The effective hole mass and band gap of crystals that contain aluminium

This table holds calculated values of the effective hole mass and band gap for 12 crystals that contain aluminium, obtained with r2SCAN in the unnamed plane-wave code. The calculations start from crystal structures relaxed with PBE. The mean atomic mass in the table is not a result of the calculations but follows from the formula.

| crystal | structure | hole mass (mₑ) | mean atomic mass (u) | band gap (eV) |
|---|---|---|---|---|
| AlInAsP | R3m | 0.22 | 61.92 | 1.53 |
| Lu4NbAlO10 | Cc | 4.41 | 61.23 | 3.94 |
| Al2GaAs3 | Cm | 0.25 | 58.08 | 1.49 |
| Al5Sb2As2P | Cm | 0.35 | 55.92 | 1.28 |
| YAlIn2N4 | I4/mmm | 0.55 | 50.19 | 0.53 |
| Al5Sb2P3 | R3m | 0.30 | 47.14 | 0.50 |
| BaHfAl2O6 | P4/mmm | 2.04 | 46.58 | 2.50 |
| Al3Ga2As2P3 | Cm | 0.27 | 46.32 | 1.86 |
| La2ScAlO6 | P4/mmm | 0.78 | 44.58 | 3.42 |
| LuYAl2O6 | P4/mmm | 0.76 | 41.38 | 3.47 |
| Al3GaIn4O12 | R3 | 3.34 | 40.10 | 2.77 |
| LuAl3O6 | R3 | 2.47 | 35.19 | 5.66 |

On the whole, the effective hole mass rises with the band gap, with some exceptions. The tendency does not hold for AlInAsP and YAlIn2N4. With 1.53 eV against 0.53 eV, AlInAsP has the larger band gap, yet its effective hole mass is smaller: 0.22 mₑ against 0.55 mₑ. Another exception appears with Al2GaAs3 and Al5Sb2P3. The band gap of Al2GaAs3 is larger, 1.49 eV compared with 0.50 eV for Al5Sb2P3, but its effective hole mass (0.25 mₑ) is smaller than that of Al5Sb2P3 (0.30 mₑ). The band gap ranges from 0.50 eV for Al5Sb2P3 to 5.66 eV for LuAl3O6. Averaged over the 3 crystals that contain lutetium, the band gap is 4.36 eV, compared with 1.76 eV for the rest.